### Band gaps across a set of crystals that contain magnesium

We calculated the band gaps of 10 crystals that contain magnesium with HSE06@PBE, running the calculations in GPAW 26.7.0. The table gathers the results. The structures used here were relaxed beforehand with r2SCAN, another method. The mean atomic mass is listed for convenience. It is taken from the formula, not from the calculations.

| crystal | structure | mean atomic mass (u) | band gap (eV) |
|---|---|---|---|
| NaMgBO3 | C2/c | 17.7 | 5.7 |
| Mg2As2O7 | C2/m | 28.2 | 5.4 |
| MgZn3Si2Ge2N8 | P1 | 33.4 | 4.3 |
| Mg4Zn3O7 | C2/m | 29.0 | 4.1 |
| MgZnO2 | P-4m2 | 30.4 | 3.7 |
| MgZn4CdO6 | Cm | 41.2 | 2.4 |
| MgGeN2 | R3m | 31.2 | 1.5 |
| Y2Mg3Bi4 | P-43m | 120.7 | 1.4 |
| Mg3ZnSe4 | P4/mmm | 56.8 | 1.1 |
| Sr4MgZnN4 | Cmmm | 49.6 | 1.0 |

There is a tendency here, though not a strict law. A higher mean atomic mass generally goes with a smaller band gap. MgZn3Si2Ge2N8 and MgZnO2 run against this tendency. MgZn3Si2Ge2N8 has the higher mean atomic mass of the two (33.4 u and 30.4 u), while its band gap is larger (4.3 eV and 3.7 eV).